### Calculated mean nearest-neighbour distance and surface energy for films that contain phosphorus

The table below lists the mean nearest-neighbour distance and surface energy of 14 films that contain phosphorus, all calculated with PET-OMat-S in UPET 0.3.1.

| crystal | crystal structure | film | mean nearest-neighbour distance (Å) | surface energy (J/m²) |
|---|---|---|---|---|
| Mn2AsP(010) | Pmc2_1 | 17.7 Å | 2.2968 | 1.756 |
| Cr2AsP(100) | Pmn2_1 | 9.3 Å | 2.3203 | 1.648 |
| TaAsP(100) | C2/m | 15.9 Å | 2.5652 | 1.306 |
| La5As4P(100) | Immm | 8.6 Å | 2.9166 | 1.018 |
| AlGaInP3(010) | Cm | 3.9 Å | 2.3518 | 0.577 |
| Al4SbAsP2(010) | Cm | 4.1 Å | 2.3694 | 0.534 |
| GaInAsP(010) | Cm | 8.3 Å | 2.4470 | 0.532 |
| Al2InAsP2(11-20) | P3m1 | 4.0 Å | 2.3727 | 0.510 |
| AlTlAsP(010) | Pm | 6.2 Å | 2.4557 | 0.472 |
| Li2AgP(0001) | P6_3/mmc | 7.6 Å | 2.5286 | 0.438 |
| AlGaSbP(11-20) | P3m1 | 8.2 Å | 2.4370 | 0.383 |
| In4As2PN(11-20) | R3m | 8.1 Å | 2.4409 | 0.333 |
| InBP2(11-20) | R3m | 5.4 Å | 2.0804 | 0.139 |
| Hg2PBr(11-20) | R3m | 8.7 Å | 2.4886 | 0.019 |

Sorting by mean nearest-neighbour distance doesn't put the surface energy values in any recognisable order for this table. The mean nearest-neighbour distance ranges from 2.0804 Å for InBP2(11-20) up to 2.9166 Å for La5As4P(100).